For 8 crystals that contain caesium, the transverse speed of sound, formation energy and density were calculated with PBEsol in VASP, and the results are collected in the following table.

```json
[
  {"crystal": "Cs2PdPt2S4 (C2/m)", "transverse speed of sound (km/s)": 1.26, "formation energy (eV/atom)": -0.7947, "density (g/cm³)": 6.3},
  {"crystal": "Cs2TiAg2Te4 (P4_2/mcm)", "transverse speed of sound (km/s)": 1.44, "formation energy (eV/atom)": -0.7179, "density (g/cm³)": 5.6},
  {"crystal": "CsMnF3 (cubic perovskite)", "transverse speed of sound (km/s)": 2.48, "formation energy (eV/atom)": -2.5329, "density (g/cm³)": 5.2},
  {"crystal": "Cs2SnI6 (Fm-3m)", "transverse speed of sound (km/s)": 1.04, "formation energy (eV/atom)": -1.1289, "density (g/cm³)": 4.9},
  {"crystal": "Cs2IBrO6 (Cm)", "transverse speed of sound (km/s)": 1.62, "formation energy (eV/atom)": -0.9546, "density (g/cm³)": 4.8},
  {"crystal": "CsPbBr3 (cubic perovskite)", "transverse speed of sound (km/s)": 1.35, "formation energy (eV/atom)": -1.3982, "density (g/cm³)": 4.8},
  {"crystal": "Cs2WCl6 (Fm-3m)", "transverse speed of sound (km/s)": 1.23, "formation energy (eV/atom)": -1.4312, "density (g/cm³)": 4.2},
  {"crystal": "CsGeBrCl2 (P4/mmm)", "transverse speed of sound (km/s)": 2.00, "formation energy (eV/atom)": -1.3402, "density (g/cm³)": 4.0}
]
```

No clear relation between the formation energy and the transverse speed of sound can be discerned in this table. Among the crystals listed, CsMnF3 has the highest transverse speed of sound, at 2.48 km/s, whereas the lowest transverse speed of sound, 1.04 km/s, belongs to Cs2SnI6.